The table below lists lattice parameter c, density of states near the Fermi level and formation energy for 10 crystals of space group C2/m that contain sulfur. All values were calculated with r2SCAN+rVV10 in the unnamed plane-wave code.

```
crystal,c (Å),DOS within 0.2 eV of the Fermi level (states/eV per atom),formation energy (eV/atom)
In4Te3S3,7.063,0.11,-0.518
TaMo2S6,8.395,0.17,-1.031
Ga4Te3S3,6.762,0.22,-0.403
Zr2TaS6,8.529,0.32,-1.643
Ti2TaS6,8.273,0.39,-1.498
NiSbS3,5.955,0.42,-0.218
PtWSe2S2,6.315,0.42,-0.342
TaPtSe2S2,6.112,0.49,-0.647
PtMoS4,6.187,0.50,-0.494
NbPtSe2S2,6.116,0.53,-0.643
```

Crystals with a larger lattice parameter c mostly have a lower density of states near the Fermi level. It is a tendency, not a strict rule. Zr2TaS6 is one case that doesn't fit. Its lattice parameter c of 8.529 Å is larger than the 7.063 Å of In4Te3S3. Its density of states near the Fermi level of 0.32 states/eV per atom is higher than the 0.11 states/eV per atom of In4Te3S3.

The density of states near the Fermi level of NbPtSe2S2 is the highest here, 0.53 states/eV per atom. The density of states near the Fermi level of In4Te3S3 is the lowest, 0.11 states/eV per atom. The mean density of states near the Fermi level is 0.48 states/eV per atom for the 4 crystals that contain platinum. It is 0.27 states/eV per atom for all others.